# Crystals that contain nitrogen and their calculated density and mean nearest-neighbour distance

For 9 crystals that contain nitrogen we calculated the density and mean nearest-neighbour distance with LDA in GPAW 26.7.0, and the table collects the results. The mean atomic mass is just the formula's atomic masses averaged, so it is not an output of the calculations.

| crystal | structure | mean atomic mass (u) | density (g/cm³) | mean nearest-neighbour distance (Å) |
|---|---|---|---|---|
| Hf3Mo3C2N4 | P3m1 | 75.28 | 11.64 | 2.1954 |
| NbN | rock salt | 53.46 | 8.68 | 2.1702 |
| Zr3Mo3C2N4 | P3m1 | 53.46 | 8.16 | 2.2012 |
| Ti3Mo3C2N4 | P3m1 | 42.63 | 7.33 | 2.1226 |
| Ti3InN | Pm-3m | 54.49 | 6.49 | 2.2281 |
| In6SbAs3N2 | P3m1 | 88.62 | 6.24 | 2.3858 |
| Al2InB3N6 | P31m | 23.77 | 4.55 | 1.6495 |
| InB3P2N2 | Pmm2 | 29.65 | 3.55 | 1.6354 |
| AlB2PN2 | P3m1 | 17.93 | 3.19 | 1.6381 |

- The mean nearest-neighbour distance spans from 1.6354 Å for InB3P2N2 up to 2.3858 Å for In6SbAs3N2.
- In general, a larger mean nearest-neighbour distance comes with a higher mean atomic mass in this table, with some exceptions.
- One pair that breaks the pattern is Zr3Mo3C2N4 and Hf3Mo3C2N4. The mean nearest-neighbour distance of Zr3Mo3C2N4 is 2.2012 Å and that of Hf3Mo3C2N4 is 2.1954 Å, yet the mean atomic mass of Zr3Mo3C2N4, 53.46 u, is lower than the 75.28 u of Hf3Mo3C2N4.
- Going down a group doesn't give a clean trend this time: Ti3Mo3C2N4 2.1226 Å, Zr3Mo3C2N4 2.2012 Å, Hf3Mo3C2N4 2.1954 Å. The mean nearest-neighbour distance goes up at some steps and down at others.

It is worth remembering that some of these crystals exist only on paper, and calculations of this kind do not show which of them can be made.